### Comparing crystals that contain oxygen by density and mean nearest-neighbour distance

Here we look at 9 crystals that contain oxygen. For each one, the table gives the density and mean nearest-neighbour distance as calculated with SevenNet-l3i5+D3(BJ) using SevenNet.

<table>
<tr><th>crystal</th><th>structure</th><th>density (g/cm³)</th><th>mean nearest-neighbour distance (Å)</th></tr>
<tr><td>HfTiPb2O6</td><td>Fm-3m</td><td>9.31</td><td>2.155</td></tr>
<tr><td>GdBrO</td><td>P4/nmm</td><td>6.95</td><td>2.574</td></tr>
<tr><td>K2TaNbO6</td><td>Fm-3m</td><td>5.72</td><td>2.173</td></tr>
<tr><td>HfTi3O8</td><td>Cm</td><td>4.92</td><td>1.884</td></tr>
<tr><td>Ca2TiSnO6</td><td>P4/mmm</td><td>4.61</td><td>2.104</td></tr>
<tr><td>Al3GaO6</td><td>R-3</td><td>4.60</td><td>1.871</td></tr>
<tr><td>NaMnO2</td><td>P2/c</td><td>4.13</td><td>2.057</td></tr>
<tr><td>Ge2CO6</td><td>C2</td><td>4.12</td><td>1.551</td></tr>
<tr><td>HfSiO4</td><td>P-6m2</td><td>3.23</td><td>1.703</td></tr>
</table>

The largest mean nearest-neighbour distance belongs to GdBrO, at 2.574 Å. At the other end sits Ge2CO6, whose mean nearest-neighbour distance of 1.551 Å is the smallest in the table. One trend stands out: when the density is higher, the mean nearest-neighbour distance is in most cases larger too. Exceptions do occur, such as HfTiPb2O6 compared with GdBrO. With 9.31 g/cm³ against 6.95 g/cm³, HfTiPb2O6 has the higher density, but its mean nearest-neighbour distance (2.155 Å) is smaller than that of GdBrO (2.574 Å). Two crystals, NaMnO2 and Ge2CO6, have nearly equal density (4.13 g/cm³, 4.12 g/cm³). Their mean nearest-neighbour distance, on the other hand, is clearly different: 2.057 Å compared with 1.551 Å.